## Table of net spin moment per atom and density of states near the Fermi level for films that contain cobalt

For 13 films that contain cobalt I calculated the net spin moment per atom and density of states near the Fermi level with PBEsol, using FLEUR, and collected the results below.

```
crystal        crystal structure                     film  net moment per atom (μB)  DOS within 0.2 eV of the Fermi level (states/eV per atom)
MnCoSn2(110)             Heusler                    8.9 Å                       1.0                                                        0.7
MnAl2Co(110)                   –   8 Å, Al at the surface                       0.7                                                        0.8
FeCoNi2(110)                Pmmm                    8.0 Å                       1.4                                                        0.9
AlFeCo2(110)                   –   8 Å, Fe at the surface                       1.1                                                        0.9
CoCu(111)                      –   8 Å, Co at the surface                       0.8                                                        1.1
Co3Ni(110)                P4/mmm                    6.9 Å                       1.5                                                        1.2
Co3Ni2Pt(001)                  –  10 Å, Co at the surface                       1.2                                                        1.3
Al2CoRu(110)             Heusler                    4.1 Å                       0.3                                                        1.3
Co2NiPt(001)                   –   9 Å, Ni at the surface                       1.2                                                        1.3
TiNbCo(001)                    –  10 Å, Nb at the surface                       0.4                                                        1.3
CoNi(10-10)                 R-3m                    3.5 Å                       1.3                                                        1.4
CoNi2Pt3(110)             P4/mmm                    7.5 Å                       0.7                                                        1.4
CoO(001)               rock salt                   12.5 Å                       1.5                                                        1.5
```

There is no clear trend linking density of states near the Fermi level to net spin moment per atom among these crystals. The 3 crystals that contain aluminium have a mean net spin moment per atom of 0.7 μB, the others one of 1.1 μB.